# Calculated lattice parameter b, mean nearest-neighbour distance and formation energy for crystals of space group P2_1/m that contain silicon

For 14 crystals of space group P2_1/m that contain silicon, the lattice parameter b, mean nearest-neighbour distance and formation energy were calculated with SevenNet-l3i5, using SevenNet 0.13.0, and are listed in the table. Unlike the other columns, the mean atomic mass is taken from the formula, not calculated. The calculations do not settle whether these crystals can all be made, and some are purely hypothetical.

<table>
<tr><th>crystal</th><th>b (Å)</th><th>mean atomic mass (u)</th><th>mean nearest-neighbour distance (Å)</th><th>formation energy (eV/atom)</th></tr>
<tr><td>Pt2SiGe</td><td>3.662</td><td>122.7</td><td>2.47</td><td>-0.60</td></tr>
<tr><td>AuPtSi2</td><td>3.729</td><td>112.1</td><td>2.42</td><td>-0.31</td></tr>
<tr><td>PtIrSi2</td><td>3.608</td><td>110.9</td><td>2.41</td><td>-0.69</td></tr>
<tr><td>CoPtSi2</td><td>3.417</td><td>77.5</td><td>2.31</td><td>-0.63</td></tr>
<tr><td>Zr2SiGe</td><td>3.850</td><td>70.8</td><td>2.65</td><td>-0.88</td></tr>
<tr><td>HfTiSi2</td><td>3.697</td><td>70.6</td><td>2.54</td><td>-0.79</td></tr>
<tr><td>VCo2PtSi2</td><td>3.670</td><td>70.0</td><td>2.35</td><td>-0.60</td></tr>
<tr><td>Ti2NiPtSi2</td><td>3.738</td><td>67.6</td><td>2.42</td><td>-0.96</td></tr>
<tr><td>WMoSi4</td><td>4.562</td><td>65.4</td><td>2.60</td><td>-0.44</td></tr>
<tr><td>NiPdSi2</td><td>3.424</td><td>55.3</td><td>2.33</td><td>-0.50</td></tr>
<tr><td>VCo2PdSi2</td><td>3.588</td><td>55.2</td><td>2.34</td><td>-0.57</td></tr>
<tr><td>CoNiSiGe</td><td>3.222</td><td>54.6</td><td>2.30</td><td>-0.39</td></tr>
<tr><td>ZrTi3Si4</td><td>3.684</td><td>43.4</td><td>2.51</td><td>-0.80</td></tr>
<tr><td>Ge2SiN4</td><td>3.048</td><td>32.8</td><td>1.79</td><td>-0.43</td></tr>
</table>

Of all entries, Ge2SiN4 shows the smallest lattice parameter b, 3.048 Å, while WMoSi4 shows the largest, 4.562 Å. As a rule, the mean nearest-neighbour distance is larger where the lattice parameter b is larger, though the trend is not strict. The trend does not hold for Ti2NiPtSi2 and ZrTi3Si4. Although Ti2NiPtSi2 has a larger lattice parameter b (3.738 Å versus 3.684 Å), its mean nearest-neighbour distance is smaller, at 2.42 Å compared with 2.51 Å.